## Summary of density of states near the Fermi level and maximum atomic spin moment for films that contain iron

The following table gives density of states near the Fermi level and maximum atomic spin moment for 8 films that contain iron. These are calculated values, obtained with FLEUR at the LDA level. The geometries used here are those obtained from an earlier relaxation with PBE.

| crystal | crystal structure | film | DOS within 0.2 eV of the Fermi level (states/eV per atom) | max. spin moment of an atom (μB) |
|---|---|---|---|---|
| FeCo2(0001) | CdI2 type | 6.2 Å | 2.8 | 0.000 |
| KFe2As2(101) | I4/mmm | 3.6 Å | 0.7 | 2.028 |
| Ti2Fe(001) | – | 12 Å, Fe at the surface | 1.9 | 2.226 |
| Fe5Ni(010) | Cmmm | 18.1 Å | 1.3 | 2.652 |
| FeCo(110) | CsCl type | 10.1 Å | 0.8 | 2.794 |
| Fe2CoPd(110) | P4/mmm | 3.9 Å | 0.9 | 2.857 |
| FeNi(110) | P4/mmm | 5.3 Å | 1.1 | 2.892 |
| Fe2Ag3(001) | – | 10 Å, Fe at the surface | 1.3 | 3.057 |

The maximum atomic spin moment and the density of states near the Fermi level do not appear to be related in any consistent way here. At the top of the range for density of states near the Fermi level is FeCo2(0001), with 2.8 states/eV per atom. At the bottom is KFe2As2(101), with 0.7 states/eV per atom.